# Calculated maximum zone-centre phonon frequency without LO shift and formation energy of crystals of space group Imm2 that contain oxygen

This table lists 13 crystals of space group Imm2 that contain oxygen with their maximum zone-centre phonon frequency without LO shift and formation energy. All values were calculated with MACE-MPA-0 in MACE. Some of these crystals exist only on paper. The calculations do not tell whether all of them can be made.

| crystal | max. phonon at Γ, no LO shift (cm⁻¹) | formation energy (eV/atom) |
|---|---|---|
| HfTiGeO6 | 648.5 | -2.587 |
| Si2SnPbO8 | 788.6 | -1.923 |
| Sr2OsS2O2 | 600.6 | -1.586 |
| Hf2SiSnO8 | 813.1 | -2.911 |
| Ca6SiGeO2 | 342.9 | -1.588 |
| Zn4SnO5 | 474.0 | -1.413 |
| Si2GeSnO8 | 872.5 | -2.200 |
| CaZn6O7 | 517.2 | -1.747 |
| AlGaIn2O6 | 729.8 | -2.118 |
| KCu2AuO2 | 650.5 | -0.476 |
| BaSrPb2O6 | 606.3 | -1.859 |
| ZrAl2PbO6 | 717.5 | -2.727 |
| HfTiPb2O6 | 766.4 | -2.589 |

At the top end of the formation energy range stands KCu2AuO2 with -0.476 eV/atom. The bottom end is Hf2SiSnO8 with -2.911 eV/atom. Crystals with a higher formation energy mostly have a lower maximum zone-centre phonon frequency without LO shift, though not every pair follows this. One exception is KCu2AuO2: its formation energy is higher than that of CaZn6O7 (-0.476 eV/atom against -1.747 eV/atom), yet its maximum zone-centre phonon frequency without LO shift is higher, at 650.5 cm⁻¹ against 517.2 cm⁻¹. Of the entries, 3 contain hafnium. Their mean formation energy is -2.696 eV/atom, while the remaining crystals average -1.764 eV/atom. With formation energy values of -1.586 eV/atom and -1.588 eV/atom, Sr2OsS2O2 and Ca6SiGeO2 are almost alike in this respect. Their maximum zone-centre phonon frequency without LO shift, however, differs clearly, at 600.6 cm⁻¹ and 342.9 cm⁻¹.